We calculated the lattice parameter c, density and minimum direct gap of 6 crystals of space group Cm that contain carbon using PBEsol as implemented in the unnamed plane-wave code, and the results are collected in the following table.

| crystal | c (Å) | density (g/cm³) | minimum direct gap (eV) |
|---|---|---|---|
| Si4SnC5 | 7.7820 | 4.3 | 1.290 |
| CuAg2C3S3N3 | 6.0406 | 3.2 | 2.331 |
| HfSiC2 | 5.9662 | 7.5 | 0.741 |
| CuCNO | 5.6117 | 3.2 | 2.668 |
| VGaC2 | 5.5700 | 5.1 | 0.676 |
| Si5SnC6 | 5.4802 | 4.1 | 1.172 |

- The minimum direct gap tends to decrease as the density increases, so that crystals whose density is higher mostly show a smaller minimum direct gap.
- For Si4SnC5 and Si5SnC6 the tendency does not hold. With 4.3 g/cm³, the density of Si4SnC5 is higher than the 4.1 g/cm³ of Si5SnC6, yet its minimum direct gap, 1.290 eV, is larger than 1.172 eV.
- Averaged over the 3 crystals that contain silicon, the minimum direct gap is 1.068 eV, compared with 1.892 eV for the others.